# On the net spin moment per atom, degree of spin polarisation near the Fermi level and density of states near the Fermi level of crystals of three elements

The table that follows gives calculated values of net spin moment per atom, degree of spin polarisation near the Fermi level and density of states near the Fermi level for 9 crystals of three elements. All calculations were run in VASP 6.6.1 with LDA. The structures used here are those obtained from a preceding relaxation with PBEsol.

<table>
<tr><th>crystal</th><th>structure</th><th>net moment per atom (μB)</th><th>degree of spin polarisation (%)</th><th>DOS within 0.2 eV of the Fermi level (states/eV per atom)</th></tr>
<tr><td>FeCoPt</td><td>C2/m</td><td>1.539</td><td>46</td><td>1.1</td></tr>
<tr><td>CoNi2Cu2</td><td>R3m</td><td>0.412</td><td>51</td><td>1.0</td></tr>
<tr><td>MnCrAs2</td><td>Pnnm</td><td>1.058</td><td>3</td><td>0.7</td></tr>
<tr><td>MnCrBi2</td><td>Pnnm</td><td>1.448</td><td>15</td><td>0.7</td></tr>
<tr><td>Mn3Zn4Pt</td><td>Cmmm</td><td>1.080</td><td>43</td><td>0.7</td></tr>
<tr><td>MgFeO3</td><td>R-3</td><td>0.400</td><td>100</td><td>0.6</td></tr>
<tr><td>TiVO4</td><td>I-4m2</td><td>0.144</td><td>83</td><td>0.5</td></tr>
<tr><td>ZnCrTe2</td><td>R-3m</td><td>0.806</td><td>3</td><td>0.5</td></tr>
<tr><td>MnFeB8</td><td>P2/m</td><td>0.042</td><td>6</td><td>0.2</td></tr>
</table>

Crystals with a higher density of states near the Fermi level tend to have a larger net spin moment per atom as well. Counter to this trend, the density of states near the Fermi level of CoNi2Cu2 (1.0 states/eV per atom) is higher than that of MnCrAs2 (0.7 states/eV per atom), and yet the net spin moment per atom of CoNi2Cu2 (0.412 μB) is smaller than that of MnCrAs2 (1.058 μB). Of the crystals listed, FeCoPt has the highest density of states near the Fermi level, at 1.1 states/eV per atom, and MnFeB8 the lowest, at 0.2 states/eV per atom.